**Band gaps of crystals that contain calcium**

This table holds calculated values of the band gaps for 10 crystals that contain calcium. The calculations were done in SIESTA at the LDA level. Before these calculations, the structures were relaxed with a different method, HSE06. Unlike the other columns, the mean atomic mass needs no calculation of the crystal. The formula fixes it.

| crystal | structure | mean atomic mass (u) | band gap (eV) |
|---|---|---|---|
| CaAl2O4 | P2_1/m | 22.58 | 4.97 |
| CaMg2S3 | P-3m1 | 30.81 | 2.62 |
| SrCa4O5 | C2/m | 32.79 | 3.36 |
| Ca2Mg4Se3S3 | P2/m | 42.54 | 2.50 |
| Ca2Mg4Se3S3 | P2/c | 42.54 | 2.36 |
| CaAl4As4Se | R3m | 52.67 | 1.06 |
| CaMg2Se3 | P-3m1 | 54.27 | 2.30 |
| Ca8Bi3PO2 | Amm2 | 72.18 | 0.97 |
| Ca8Bi3AsO2 | Amm2 | 75.32 | 0.98 |
| Ca8Bi3SbO2 | Amm2 | 78.67 | 0.88 |

CaAl2O4 has the largest band gap of the table, 4.97 eV. At the other end is Ca8Bi3SbO2, with 0.88 eV. There is a general tendency for the mean atomic mass to be lower in crystals whose band gap is larger. Compare SrCa4O5 with CaMg2S3. Although the band gap of SrCa4O5 (3.36 eV) is larger than that of CaMg2S3 (2.62 eV), the mean atomic mass of SrCa4O5 (32.79 u) is higher than that of CaMg2S3 (30.81 u). Consider Ca8Bi3PO2 0.97 eV, Ca8Bi3AsO2 0.98 eV, Ca8Bi3SbO2 0.88 eV. A single element is replaced by the one below it in the same group, yet the band gap does not change in one direction throughout. Averaged over the 3 crystals that contain bismuth, the band gap is 0.94 eV, compared with 2.74 eV for the remaining crystals.